Crystals of space group P4/mmm that contain oxygen: minimum direct gaps

Calculated values, PBE0@PBE in GPAW: minimum direct gaps for 9 crystals of space group P4/mmm that contain oxygen, one row per crystal. Geometries: relaxed earlier with r2SCAN, then kept fixed for these calculations. The mean atomic mass is fixed by the formula, so it is not part of the calculated results.

```
crystal,minimum direct gap (eV),mean atomic mass (u)
SrCaHf2O6,6.613,58.1
SrCaZr2O6,6.316,40.6
NaLaHf2O6,6.297,61.5
KLaHf2O6,6.182,63.1
NaLaZr2O6,5.952,44.0
SrHf2PbO6,5.414,74.8
SrCaSn2O6,4.901,46.1
NaHf2BiO6,4.830,68.5
KLaSn2O6,4.499,51.1
```

I get the smallest minimum direct gap for KLaSn2O6 (4.499 eV) and the largest minimum direct gap for SrCaHf2O6 (6.613 eV). Sorting by the minimum direct gap does not bring the mean atomic mass into any recognisable order. For SrCaSn2O6 and NaHf2BiO6 the minimum direct gap is almost the same (4.901 eV, 4.830 eV). The mean atomic mass is not: 46.1 u for SrCaSn2O6, 68.5 u for NaHf2BiO6.